# Crystals of three elements and their density and volume per atom

The table holds 13 crystals of three elements. It lists their density and volume per atom. SIESTA 5.4.2 was used to compute these with optB88-vdW. The column for mean atomic mass needs no calculation. It follows directly from the formula.

\begin{tabular}{lrrr}
\hline
crystal & density (g/cm³) & mean atomic mass (u) & volume per atom (Å³) \\
\hline
Ta3Nb4W (Pmmm) & 12.77 & 137.3 & 17.8 \\
Hf3TiN4 (R-3m) & 11.74 & 79.9 & 11.3 \\
TiAlAu2 (Heusler) & 11.57 & 117.2 & 16.8 \\
In2Cu3Ag3 (Pmm2) & 8.80 & 93.0 & 17.5 \\
NbWTe4 (P-6m2) & 8.00 & 131.2 & 27.2 \\
NiPdSi2 (Pmmn) & 6.80 & 55.3 & 13.5 \\
TiWSi4 (F222) & 6.69 & 57.3 & 14.2 \\
LaNbO4 (C2/c) & 5.79 & 49.3 & 14.1 \\
ZnCdTe2 (P-4m2) & 5.60 & 108.2 & 32.1 \\
NiICl (R3m) & 4.96 & 73.7 & 24.7 \\
Be2SeS (P-4m2) & 3.37 & 32.3 & 15.9 \\
MgTiO3 (C2/c) & 3.14 & 24.0 & 12.7 \\
B2PN (P-6m2) & 2.20 & 16.7 & 12.6 \\
\hline
\end{tabular}

The density mostly grows with the mean atomic mass. A few crystals may break this pattern. Compare NbWTe4 with Hf3TiN4. The mean atomic mass is higher for NbWTe4, at 131.2 u against 79.9 u. The density of NbWTe4, 8.00 g/cm³, is nevertheless lower than that of Hf3TiN4, 11.74 g/cm³. The atoms of NbWTe4 are heavier than those of Hf3TiN4. Yet NbWTe4 is the less dense of the two. Its atoms take up more room, with 27.2 Å³ per atom against 11.3 Å³. Density is the mean atomic mass over the volume per atom. So the larger volume explains the result. Of all crystals here, Ta3Nb4W has the highest density. Its value is 12.77 g/cm³. The lowest density is that of B2PN, at 2.20 g/cm³.